Listed here are 6 films with (11-20) faces with their density of states near the Fermi level, work function and surface energy. The values come from calculations with PBE, run in Quantum ESPRESSO.

| crystal | crystal structure | film | DOS within 0.2 eV of the Fermi level (states/eV per atom) | work function (eV) | surface energy (J/m²) |
|---|---|---|---|---|---|
| LaY(11-20) | P3m1 | 5.5 Å | 2.376 | 2.80 | 0.9 |
| Ti(11-20) | P6/mmm | 11.4 Å | 1.488 | 4.37 | 2.1 |
| Ti2BrN(11-20) | P-6m2 | 9.3 Å | 0.812 | 3.76 | 0.3 |
| Ca2P(11-20) | R-3m | 18.7 Å | 0.531 | 2.94 | 0.6 |
| Cu(11-20) | hcp | 6.4 Å | 0.348 | 4.47 | 1.6 |
| Al2CuAg(11-20) | R3m | 7.2 Å | 0.333 | 4.28 | 1.0 |

A higher surface energy goes, on the whole, with a larger work function. Compared with Ti2BrN(11-20), LaY(11-20) has a higher surface energy, 0.9 J/m² against 0.3 J/m². Even so, its work function of 2.80 eV is smaller than that of Ti2BrN(11-20), 3.76 eV. Between LaY(11-20), at 2.80 eV, and Cu(11-20), at 4.47 eV, lie all other work functions of the table.